## Results for crystals that contain zinc: bulk modulus, elastic constant C33 and Debye temperature

The following table holds the bulk modulus, elastic constant C33 and Debye temperature of 9 crystals that contain zinc. All values come from calculations with MACE-MPA-0 in MACE.

| crystal | bulk modulus (GPa) | C33 (GPa) | elastic Debye temperature (K) |
|---|---|---|---|
| Sc2ZnGeO6 (P-6m2) | 133.96 | 135.79 | 446.50 |
| Zn5HgTeS5 (P3m1) | 59.01 | 115.28 | 232.81 |
| ZnPbCl6 (R-3) | 19.05 | 50.60 | 194.45 |
| ZnCoTe2 (P3m1) | 39.24 | 88.09 | 175.54 |
| Mg2Zn2Te3Se (R3m) | 41.25 | 78.59 | 208.22 |
| Zn3HgTe2S2 (P3m1) | 40.90 | 87.62 | 156.79 |
| Mg2Zn2HgO5 (R3m) | 106.12 | 199.63 | 340.13 |
| ZnHgC2O6 (R-3) | 100.06 | 118.66 | 306.63 |
| CaZn3O4 (I-42m) | 108.38 | 121.54 | 351.85 |

Crystals with a higher Debye temperature mostly have a higher bulk modulus as well. A case that does not fit is the comparison of ZnPbCl6 (Debye temperature 194.45 K, bulk modulus 19.05 GPa) with Zn3HgTe2S2 (Debye temperature 156.79 K, bulk modulus 40.90 GPa), where the higher Debye temperature is accompanied by a lower bulk modulus. The Debye temperature spans from 156.79 K for Zn3HgTe2S2 to 446.50 K for Sc2ZnGeO6. For the 4 crystals that contain oxygen, the mean Debye temperature is 361.28 K, compared with 193.56 K for the rest.

The protocol does not test whether every crystal here can be made. Some are known only from calculations.